**Table of crystals of space group Fddd with their lattice parameter b, density and lattice parameter a**

Here are 7 crystals of space group Fddd with their lattice parameter b, density and lattice parameter a. The values come from HISS calculations run in the unnamed code. The mean atomic mass doesn't come out of the calculations at all. It is fixed by the formula.

```
crystal  b (Å)  density (g/cm³)   a (Å)  mean atomic mass (u)
VSi2     7.948              4.9  4.4495                 35.70
WSi2     7.799             10.1  4.5185                 80.00
Al2Ru    7.930              6.4  4.6725                 51.68
TaSi2    8.535              9.1  4.7416                 79.04
TiSi2    8.202              4.2  4.7455                 34.68
NbSi2    8.471              5.7  4.7562                 49.69
In2Co    9.489              9.1  5.0577                 96.19
```

As a rule, a higher density goes along with a higher mean atomic mass in this table, though it doesn't hold for every pair. One exception is WSi2 compared with In2Co: the density of WSi2 is higher (10.1 g/cm³ against 9.1 g/cm³), but its mean atomic mass is lower, at 80.00 u against 96.19 u. Why is In2Co less dense when its atoms are heavier? They take up more room, 17.575 Å³ per atom versus 13.117 Å³ for WSi2, and with density being mean atomic mass divided by volume per atom, that's the whole story.